### Computed maximum zone-centre phonon frequency without LO shift and volume per atom of crystals of three elements

The following table presents the maximum zone-centre phonon frequency without LO shift and volume per atom of 8 crystals of three elements, as calculated with CHGNet 0.3.0 using the chgnet package. The column for mean atomic mass is derived from the composition of each crystal rather than from the calculations.

| crystal | max. phonon at Γ, no LO shift (cm⁻¹) | volume per atom (Å³) | mean atomic mass (u) |
|---|---|---|---|
| Ga4BiAs3 (Pmm2) | 171.00 | 25.86 | 89.08 |
| GaBO3 (R-3c) | 1085.62 | 8.92 | 25.71 |
| VIrO4 (Cmmm) | 595.80 | 10.67 | 51.19 |
| TiTaN2 (P4/mmm) | 317.76 | 10.23 | 64.21 |
| TiZnO3 (Imma) | 737.02 | 10.47 | 32.25 |
| Be2PtRu (P4/mmm) | 385.80 | 11.12 | 78.54 |
| NaCuSe (P4/nmm) | 143.98 | 19.17 | 55.17 |
| ScTaO4 (Cmc2_1) | 956.13 | 13.04 | 48.32 |

The values of the maximum zone-centre phonon frequency without LO shift span the interval between 143.98 cm⁻¹, found for NaCuSe, and 1085.62 cm⁻¹, found for GaBO3. The table shows a tendency for the maximum zone-centre phonon frequency without LO shift to decrease as the mean atomic mass increases, such that crystals with a higher mean atomic mass mostly have a lower maximum zone-centre phonon frequency without LO shift.

One deviation concerns Be2PtRu and NaCuSe. The mean atomic mass is higher for Be2PtRu, at 78.54 u against 55.17 u, but the maximum zone-centre phonon frequency without LO shift of Be2PtRu, 385.80 cm⁻¹, is higher than that of NaCuSe, 143.98 cm⁻¹. Taken as a group, the 4 crystals that contain oxygen reach a mean maximum zone-centre phonon frequency without LO shift of 843.64 cm⁻¹. The mean for the rest of the table is 254.63 cm⁻¹.